Calculated volume per atom and band gap of crystals of space group Cmc2_1

For each of 11 crystals of space group Cmc2_1, the table shows the volume per atom and band gap. These figures were computed with optB88-vdW, using SIESTA 5.4.2.

```
crystal,volume per atom (Å³),band gap (eV)
Al2BN3,8.98,4.9
LiSi2N3,9.98,5.2
NaSi2N3,10.87,4.4
GeO,15.37,1.8
GeSnO2,16.99,1.5
SnO,18.24,1.3
GeSnS2,24.29,0.9
GeSnSe2,27.28,0.4
RbNaS3,27.44,1.1
RbKS3,28.18,1.2
Li2AgI3,34.27,3.1
```

The volume per atom ranges from 8.98 Å³ for Al2BN3 to 34.27 Å³ for Li2AgI3. In most pairs of crystals, the one with the larger band gap has the smaller volume per atom. Not every crystal fits. Li2AgI3 has the larger band gap (3.1 eV, against 0.9 eV for GeSnS2) but the larger volume per atom (34.27 Å³, against 24.29 Å³).